## Crystals of two elements: calculated bulk moduli

Using the unnamed code, I obtained the bulk moduli of 11 crystals of two elements at the PBEsol level. These calculated values are listed in the table. I obtained the mean atomic mass from the chemical formula alone, not from the calculations.

| crystal | structure | mean atomic mass (u) | bulk modulus (GPa) |
|---|---|---|---|
| GeSe | Fm-3m | 75.80 | 67 |
| Al3Sc | I4/mmm | 31.48 | 87 |
| HgSe | P3_221 | 139.78 | 29 |
| FeNi | R-3m | 57.27 | 204 |
| Pd2Al3 | P-3m1 | 58.76 | 140 |
| MoSi | P-6m2 | 62.02 | 207 |
| CaGe2 | P6_3mc | 61.78 | 55 |
| AgZn | P-6m2 | 86.62 | 109 |
| FeGe2 | I4/mcm | 67.03 | 148 |
| LuAu2 | I4/mmm | 189.64 | 126 |
| CdO | P6_3mc | 64.20 | 96 |

I see no systematic connection between the bulk modulus and the mean atomic mass in these data. I find a clear difference in bulk modulus between MoSi and CaGe2, 207 GPa against 55 GPa, even though their mean atomic masses are close at 62.02 u and 61.78 u.